For this sheet I ran LDA calculations in SIESTA on 10 crystals that contain cobalt. The table gives the resulting density of states near the Fermi level and degree of spin polarisation near the Fermi level. I obtained the mean atomic mass from the formula of each crystal, not from the calculations.

<table>
<tr><th>crystal</th><th>DOS within 0.2 eV of the Fermi level (states/eV per atom)</th><th>degree of spin polarisation (%)</th><th>mean atomic mass (u)</th></tr>
<tr><td>Co3Pt2Re3 (P-6m2)</td><td>1.0</td><td>23.04</td><td>140.7</td></tr>
<tr><td>CoNiPt2Si2 (R-3m)</td><td>0.8</td><td>55.49</td><td>94.0</td></tr>
<tr><td>Co5Ir (C2/m)</td><td>1.5</td><td>7.68</td><td>81.1</td></tr>
<tr><td>Co4Ni2Ir (Cm)</td><td>1.3</td><td>27.94</td><td>77.9</td></tr>
<tr><td>Fe4Co3Pt (Im-3m)</td><td>1.2</td><td>74.28</td><td>74.4</td></tr>
<tr><td>Fe4CoNiPd2 (R3m)</td><td>1.1</td><td>69.47</td><td>69.2</td></tr>
<tr><td>CdCoO2 (P-4m2)</td><td>0.6</td><td>81.39</td><td>50.8</td></tr>
<tr><td>AlCo (NiAs type)</td><td>0.9</td><td>0.81</td><td>43.0</td></tr>
<tr><td>MnCoB2 (I-4m2)</td><td>0.7</td><td>41.71</td><td>33.9</td></tr>
<tr><td>MnBe2Co (Heusler)</td><td>0.4</td><td>20.52</td><td>33.0</td></tr>
</table>

I looked for a connection between the density of states near the Fermi level and the degree of spin polarisation near the Fermi level but see none that is clear. The degree of spin polarisation near the Fermi level is highest for CdCoO2, with 81.39 %, and lowest for AlCo, with 0.81 %.